# Calculated values of outward shift of the neighbours, defect formation energy and maximum shift of a host atom for point defects in crystals that contain nitrogen

The following table gives calculated values of the outward shift of the neighbours, defect formation energy and maximum shift of a host atom for 8 point defects in crystals that contain nitrogen. All calculations were carried out with PBE in the unnamed plane-wave code.

```
crystal    crystal structure                                             defect  mean outward shift of neighbours (Å)  defect formation energy (eV)  max. shift of a host atom (Å)
CrMoCN                  Pmm2                Mo-on-Cr antisite, cell of 32 atoms                                  0.04                         −0.05                           0.04
Ta2NbN3                  P-6         Ta vacancy (3-fold site), cell of 35 atoms                                  0.04                          4.49                           0.04
ZrHfNbN3                Imm2                       Zr vacancy, cell of 29 atoms                                  0.06                          2.26                           0.13
InAlN2                 I-42d                        N vacancy, cell of 31 atoms                                  0.20                          2.86                           0.21
ZnAl6SiN8                 Pm          N vacancy (site 5 of 6), cell of 31 atoms                                  0.00                          5.69                           0.11
Ga4P3N                 P-4m2                  P-on-N antisite, cell of 32 atoms                                  0.26                         −0.98                           0.26
HfTi3CN3                 R3m          N vacancy (site 3 of 3), cell of 31 atoms                                  0.09                          2.49                           0.09
Sc4In3N7                C2/m  Sc-on-In antisite (site 2 of 2), cell of 28 atoms                                 −0.06                         −4.51                           0.08
```

Where the maximum shift of a host atom was larger, the outward shift of the neighbours was mostly larger too. An exception was found in the N vacancy in ZnAl6SiN8 and the Mo-on-Cr antisite in CrMoCN. Although the maximum shift of a host atom was larger for the N vacancy in ZnAl6SiN8 (0.11 Å) than for the Mo-on-Cr antisite in CrMoCN (0.04 Å), the outward shift of the neighbours of the N vacancy in ZnAl6SiN8 was smaller: 0.00 Å against 0.04 Å.

Each defect was neutral, and its energy was taken relative to the pure elements with which atoms were exchanged.